The following 14 films with (100) faces that contain silicon were calculated with LDA in CP2K 2026.2, and the table gives their density of states near the Fermi level and work function. The calculations were performed on structures previously relaxed with PBEsol.

| crystal | crystal structure | film | DOS within 0.2 eV of the Fermi level (states/eV per atom) | work function (eV) |
|---|---|---|---|---|
| CoNiSi4(100) | C2/m | 18.5 Å | 0.2 | 5.0 |
| Si3Ge2C(100) | I-4m2 | 7.2 Å | 0.2 | 4.7 |
| CoNi2Si6(100) | Immm | 7.6 Å | 0.3 | 5.1 |
| ZrNiSi2(100) | Pmn2_1 | 7.7 Å | 0.3 | 4.3 |
| CoNiSiGe(100) | P2_1 | 13.5 Å | 0.4 | 4.8 |
| TiMoSi2(100) | Imm2 | 9.2 Å | 0.5 | 4.1 |
| ZrTiSi2(100) | P2_1/m | 5.1 Å | 0.7 | 4.1 |
| CaSi(100) | Cmcm | 6.7 Å | 0.8 | 3.6 |
| TiSi2(100) | Cmcm | 5.3 Å | 0.8 | 4.6 |
| Zr2Si(100) | I4/mcm | 6.6 Å | 0.9 | 3.0 |
| TiCoSi(100) | Pnma | 12.1 Å | 0.9 | 4.9 |
| ZrCo2Si2(100) | I4/mmm | 7.4 Å | 1.0 | 4.7 |
| VCo2MoSi2(100) | Pmn2_1 | 7.1 Å | 1.1 | 5.0 |
| TiCoNiSi2(100) | I-4m2 | 5.4 Å | 1.2 | 4.7 |

- At the upper end of the work function range is CoNi2Si6(100) with 5.1 eV. At the lower end is Zr2Si(100) with 3.0 eV.
- No clear relation between the work function and the density of states near the Fermi level is apparent in this table.
- The 7 crystals that contain cobalt have a mean work function of 4.9 eV. For the others the mean is 4.1 eV.